## The work function and density of states near the Fermi level of films with (110) faces that contain rhodium as calculated

This table holds calculated work function and density of states near the Fermi level for 10 films with (110) faces that contain rhodium. I ran the calculations in GPAW at the PBEsol level.

```
crystal          crystal structure                     film  work function (eV)  DOS within 0.2 eV of the Fermi level (states/eV per atom)
YRh(110)                 CsCl type                   12.0 Å                 3.6                                                        0.7
Li2GaRh(110)                 F-43m                    8.4 Å                 3.7                                                        0.4
Ti2Rh2BiAs(110)                  –   8 Å, Bi at the surface                 4.2                                                        0.5
NbRh(110)                        –   8 Å, Rh at the surface                 4.5                                                        1.2
TiMnRh2(110)                     –   8 Å, Ti at the surface                 4.6                                                        0.7
MnRh2Sn(110)               Heusler                    4.4 Å                 4.6                                                        0.7
Rh(110)                          –  13 Å, Rh at the surface                 4.8                                                        1.5
CuRh2(110)                       –   8 Å, Cu at the surface                 4.9                                                        1.4
AgPdRh2(110)                     –   8 Å, Ag at the surface                 5.0                                                        1.7
MnRh2Re(110)                     –   8 Å, Re at the surface                 5.2                                                        1.2
```

In most pairs of crystals, the one with the higher density of states near the Fermi level also has the larger work function. One deviation concerns Rh(110) and MnRh2Re(110): with 1.5 states/eV per atom against 1.2 states/eV per atom, Rh(110) has the higher density of states near the Fermi level, yet its work function, 4.8 eV, is smaller than the 5.2 eV of MnRh2Re(110). No crystal here has a work function above that of MnRh2Re(110) (5.2 eV) or below that of YRh(110) (3.6 eV).